## Computed volume per atom and formation energy for crystals that contain ruthenium

For 10 crystals that contain ruthenium, the following table gives the volume per atom and formation energy as calculated with PBEsol in VASP 6.6.1.

| crystal | structure | volume per atom (Å³) | formation energy (eV/atom) |
|---|---|---|---|
| MgRu | WC type | 15.0 | 0.230 |
| NaRu3Si2 | P6/mmm | 15.8 | -0.024 |
| VRu3 | P6_3/mmc | 13.2 | -0.108 |
| LaYRu6Sn4 | P6/mmm | 19.3 | -0.125 |
| Ti4BeRu3 | Im-3m | 13.8 | -0.577 |
| IrRuSi2 | P2_1 | 13.0 | -0.642 |
| TaAl2Ru3 | P4/mmm | 14.0 | -0.649 |
| FeCo6RuSi8 | R3 | 10.9 | -0.693 |
| Al7NiPt2Ru4 | P4mm | 13.3 | -0.782 |
| ScTiRuBiO6 | R3 | 12.0 | -2.159 |

Of all the crystals in the table, MgRu has the highest formation energy at 0.230 eV/atom, while ScTiRuBiO6 has the lowest formation energy at -2.159 eV/atom. On the whole, crystals with a larger volume per atom also have a higher formation energy, though not every pair follows this. Not every crystal fits, though. TaAl2Ru3 has a larger volume per atom than VRu3 (14.0 Å³ against 13.2 Å³), yet a lower formation energy (-0.649 eV/atom against -0.108 eV/atom).